Here are 9 crystals of space group P4/mmm that contain germanium, each with its mean nearest-neighbour distance, basal-plane product of resistivity and mean free path and c-axis Drude plasma energy. None of these numbers is measured. They come from r2SCAN calculations that I ran in the unnamed plane-wave code.

| crystal | mean nearest-neighbour distance (Å) | basal-plane product of resistivity and mean free path (×10⁻¹⁶ Ω m²) | c-axis Drude plasma energy (eV) |
|---|---|---|---|
| TaWGe4 | 2.715 | 15.68 | 2.645 |
| Ru4SiGe | 2.427 | 5.18 | 6.513 |
| Pt4SiGe | 2.479 | 17.78 | 9.125 |
| CoNiGe2 | 2.523 | 10.00 | 6.026 |
| Pd2SiGe | 2.622 | 9.16 | 6.785 |
| Pd4SiGe | 2.471 | 15.62 | 8.588 |
| Ru2SiGe | 2.566 | 14.71 | 5.231 |
| NbWGe4 | 2.719 | 15.66 | 2.621 |
| ZrTaGe2 | 2.661 | 15.10 | 4.777 |

NbWGe4 has the largest mean nearest-neighbour distance here (2.719 Å), while Ru4SiGe sits at the other end with 2.427 Å. As a rule of thumb, the mean nearest-neighbour distance and the c-axis Drude plasma energy pull in opposite directions here: where the mean nearest-neighbour distance is larger, the c-axis Drude plasma energy tends to be lower. The rule does not hold for Pt4SiGe compared with Ru4SiGe. Its mean nearest-neighbour distance is larger (2.479 Å versus 2.427 Å), but its c-axis Drude plasma energy is higher (9.125 eV versus 6.513 eV).